# Elemental crystals compared by elastic constant C13 and density

The table lists elastic constant C13 and density for 12 elemental crystals, all calculated with PBEsol in Quantum ESPRESSO.

| crystal | C13 (GPa) | density (g/cm³) |
|---|---|---|
| Au (P6_3/mmc) | 143.3 | 19.28 |
| Hg (P6/mmm) | 27.8 | 13.78 |
| Ag (P6_3/mmc) | 79.9 | 10.73 |
| Cd (R-3m) | 52.1 | 8.82 |
| In (I4/mmm) | 43.8 | 7.48 |
| La (P6_3/mmc) | 9.1 | 6.71 |
| Te (P3_221) | 35.5 | 6.68 |
| Te (P3_121) | 35.5 | 6.68 |
| Se (P3_121) | 29.1 | 5.46 |
| Se (P3_221) | 29.0 | 5.46 |
| S (P3_221) | 7.5 | 2.15 |
| S (P3_121) | 7.5 | 2.15 |

As a rule, a higher density goes with a higher elastic constant C13 in this table. Against the trend, the elastic constant C13 of Hg (27.8 GPa) is lower than that of Te (P3_221) (35.5 GPa), even though the density of Hg is higher, 13.78 g/cm³ against 6.68 g/cm³.